Distance to the site's neighbours, maximum gap near the Fermi level and change in volume per atom in point defects in crystals that contain selenium

Values of distance to the site's neighbours, maximum gap near the Fermi level and change in volume per atom are given for 16 point defects in crystals that contain selenium. All were obtained from r2SCAN+D3(BJ) calculations performed with the unnamed code.

\begin{tabular}{lrrrrr}
\hline
crystal & crystal structure & defect & mean distance to neighbours (Å) & max. gap near the Fermi level (eV) & change in volume (\%) \\
\hline
KNaSe & half-Heusler & As-doped, cell of 24 atoms & 3.18 & 1.572 & 1.1 \\
Sb2Te2Se & R-3m & Cl-doped, cell of 35 atoms & 2.99 & 0.258 & -0.1 \\
Mg2Cd3Te3Se2 & Cm & Sb-doped, cell of 30 atoms & 2.76 & 1.274 & -0.2 \\
SnSe2 & CdI2 type & 5.56\% Hf & 2.70 & 0.834 & 0.1 \\
Al8Se5S3 & P3m1 & Sn-doped, cell of 48 atoms & 2.63 & 1.140 & 0.0 \\
GaInTeSe & R3m & 11.1\% Si & 2.62 & 0.792 & -0.4 \\
W2SeS3 & P-3m1 & 16.7\% As & 2.60 & 0.604 & 0.8 \\
Mo3TeSeS4 & Cm & Br-doped, cell of 45 atoms & 2.59 & 0.873 & 1.1 \\
HfSn3SeS7 & R3m & Ga-doped, cell of 48 atoms & 2.51 & 0.875 & -1.1 \\
BeCdHgSe3 & P3m1 & Al-doped, cell of 24 atoms & 2.50 & 0.403 & 3.6 \\
MoSeS & R3m & 6.25\% Cl, −3\% biaxial strain in the (0001) plane & 2.47 & 1.099 & 0.3 \\
InSe & P-6m2 & 6.25\% Re & 2.46 & 0.338 & -1.3 \\
WMoSe2S2 & Pm & P-doped, cell of 24 atoms & 2.41 & 0.535 & -0.6 \\
WSeS & P-6m2 & P-doped, cell of 24 atoms & 2.38 & 0.375 & -1.1 \\
LiAsSe2 & C2/m & P-doped, cell of 32 atoms & 2.33 & 0.358 & -0.5 \\
AlCuSe2 & I-42d & S-doped, cell of 32 atoms & 2.28 & 1.636 & -1.0 \\
\hline
\end{tabular}

The maximum gap near the Fermi level ranges from 0.258 eV for Cl-doped Sb2Te2Se to 1.636 eV for S-doped AlCuSe2. No clear relation between the maximum gap near the Fermi level and the change in volume per atom is apparent in the table.